**Calculated effective hole mass and minimum direct gap of crystals that contain oxygen**

The effective hole mass and minimum direct gap of 14 crystals that contain oxygen are listed below. They were computed with FLEUR, using LDA (VWN). The structures used here come from an earlier relaxation with PBEsol.

```
crystal,structure,hole mass (mₑ),minimum direct gap (eV)
BeO,wurtzite,1.04,7.573
LaScO3,P3m1,2.00,3.722
ScAlO3,P6_3/mmc,0.83,3.178
LaAlGa2O6,R3,1.94,3.162
LuTaO4,P-4m2,1.38,2.606
Si2GeSnO8,Cmm2,1.37,2.394
Sc2BiBrO4,P4/mmm,1.30,2.352
Zr3GeO8,C2/m,2.10,2.172
ZrTeO4,Cmmm,2.72,1.695
HfGeO4,Cmmm,1.73,1.532
MgGeO2,R-3m,0.51,1.444
SiSn3O8,C2/m,1.46,1.327
AgAu3O2,R-3m,0.29,1.060
GeSn3O8,C2/m,1.44,0.820
```

At the top of the range in effective hole mass stands ZrTeO4, with 2.72 mₑ. At the bottom stands AgAu3O2, with 0.29 mₑ. No clear link between the minimum direct gap and the effective hole mass can be seen here. ScAlO3 and LaAlGa2O6 are close in minimum direct gap (3.178 eV, 3.162 eV). They differ clearly in effective hole mass (0.83 mₑ, 1.94 mₑ).